# Crystals that contain copper: calculated transverse speed of sound, elastic constant C13 and entropy at 298 K

The table lists the transverse speed of sound, elastic constant C13 and entropy at 298 K of 13 crystals that contain copper, as calculated at the PBEsol level with VASP 6.6.1.

```
crystal     structure  transverse speed of sound (km/s)  C13 (GPa)  entropy at 298 K (J/(K·mol of atoms))
CuPN2           I-42d                             4.408        181                                  15.84
CuBO2           I-42d                             3.728        176                                  16.32
ScCu2Si2       I4/mmm                             3.700         99                                  26.47
Al3Cu2          P-3m1                             3.239         57                                  28.27
TiAlCu           P3m1                             2.954         74                                  30.65
Cu3AgO2          R-3m                             1.265         85                                  31.53
SrCuP        P6_3/mmc                             3.153         43                                  33.03
Ba2CuBrO2        R-3m                             1.738         32                                  36.08
ZnCu2GeSe4      I-42m                             2.251         58                                  36.73
Ba2CuIO2         R-3m                             1.692         30                                  37.15
TlCuSe2         I-42d                             1.641         49                                  42.87
BaCu2Se2       I4/mmm                             1.906         47                                  43.72
CuBr         wurtzite                             1.530         42                                  44.00
```

The highest elastic constant C13 in the table is found for CuPN2 (181 GPa), and the lowest for Ba2CuIO2 (30 GPa). Crystals with a higher entropy at 298 K tend to have a lower elastic constant C13. Not every pair fits. For TlCuSe2 the entropy at 298 K is 42.87 J/(K·mol of atoms) and the elastic constant C13 is 49 GPa. For Ba2CuBrO2 they are 36.08 J/(K·mol of atoms) and 32 GPa. The elastic constant C13 of TlCuSe2 is higher, although its entropy at 298 K is higher. For the 3 entries that contain barium, the elastic constant C13 averages 36 GPa. The remaining entries average 86 GPa.